# Computed elastic constant C11, volume per atom, elastic constant C12 and shear modulus of selected crystals of space group P-43m

Listed are 10 crystals of space group P-43m together with their elastic constant C11, volume per atom, elastic constant C12 and shear modulus. The values were calculated in MACE 0.3.16 with MACE-MPA-0.

| crystal | C11 (GPa) | volume per atom (Å³) | C12 (GPa) | shear modulus (GPa) |
|---|---|---|---|---|
| Na3LiBr4 | 16 | 33.577 | 14.41 | 2.15 |
| Na3LiI4 | 15 | 42.764 | 11.75 | 2.56 |
| Na3LiCl4 | 21 | 28.353 | 18.02 | 4.04 |
| Rb4TiSe4 | 29 | 36.767 | 6.86 | 8.13 |
| Li3NbS4 | 39 | 29.058 | 3.08 | 8.91 |
| Cu3Sb2P4 | 82 | 21.555 | 54.95 | 16.33 |
| Ga3InAs4 | 74 | 25.275 | 47.82 | 25.34 |
| GePb4C3 | 85 | 22.111 | 55.84 | 25.80 |
| Si7C | 113 | 17.331 | 65.64 | 39.16 |
| SiGe7 | 116 | 22.884 | 55.09 | 43.22 |

Of all entries, the elastic constant C11 is highest for SiGe7 and lowest for Na3LiI4, the values being 116 GPa and 15 GPa respectively. Crystals with a higher elastic constant C11 tend, on the whole, to have a higher shear modulus as well.

The tendency does not hold for Na3LiBr4 and Na3LiI4. With an elastic constant C11 of 16 GPa, Na3LiBr4 exceeds Na3LiI4 (15 GPa) in this respect, but its shear modulus of 2.15 GPa is lower than that of Na3LiI4, which is 2.56 GPa. For Na3LiCl4 21 GPa, Na3LiBr4 16 GPa, Na3LiI4 15 GPa, which differ only by one element moving down a group of the periodic table, the elastic constant C11 is smaller at each successive step. Separating the 4 crystals that contain lithium from the others gives mean elastic constant C11 values of 23 GPa and 83 GPa respectively.